Below, the ionisation energy and minimum direct gap are listed for 10 films with (11-20) faces. These values were obtained from calculations with MS2 in VASP. The crystal structures had been relaxed with r2SCAN before these calculations were made.

\begin{tabular}{lrrrr}
\hline
crystal & crystal structure & film & ionisation energy (eV) & minimum direct gap (eV) \\
\hline
Si2GeSn(11-20) & R3m & 8.3 Å, H-capped & 4.86 & 1.6 \\
AlInAs2(11-20) & P3m1 & 8.3 Å & 5.44 & 1.8 \\
Pb2SeS(11-20) & R-3m & 4.3 Å & 4.90 & 2.0 \\
Cd2SeS(11-20) & P3m1 & 6.3 Å & 6.09 & 2.2 \\
AlBPN(11-20) & P3m1 & 6.3 Å & 5.45 & 2.3 \\
MgZnTe2(11-20) & R3m & 8.8 Å & 5.70 & 2.4 \\
MgCdSeS(11-20) & P3m1 & 6.2 Å & 6.10 & 2.7 \\
SiSn(11-20) & wurtzite & 6.3 Å, H-capped & 5.32 & 2.7 \\
KBrO3(11-20) & R3m & 11.9 Å & 6.69 & 4.4 \\
CsAsF6(11-20) & R-3 & 11.1 Å & 9.47 & 6.2 \\
\hline
\end{tabular}

The minimum direct gap and the ionisation energy broadly rise together: the crystals with a larger minimum direct gap mostly have a higher ionisation energy. This does not hold for SiSn(11-20) and Cd2SeS(11-20). The minimum direct gap of SiSn(11-20) is larger (2.7 eV against 2.2 eV), but its ionisation energy is lower, at 5.32 eV against 6.09 eV. Of all crystals listed, CsAsF6(11-20) has the highest ionisation energy, at 9.47 eV, and Si2GeSn(11-20) the lowest, at 4.86 eV.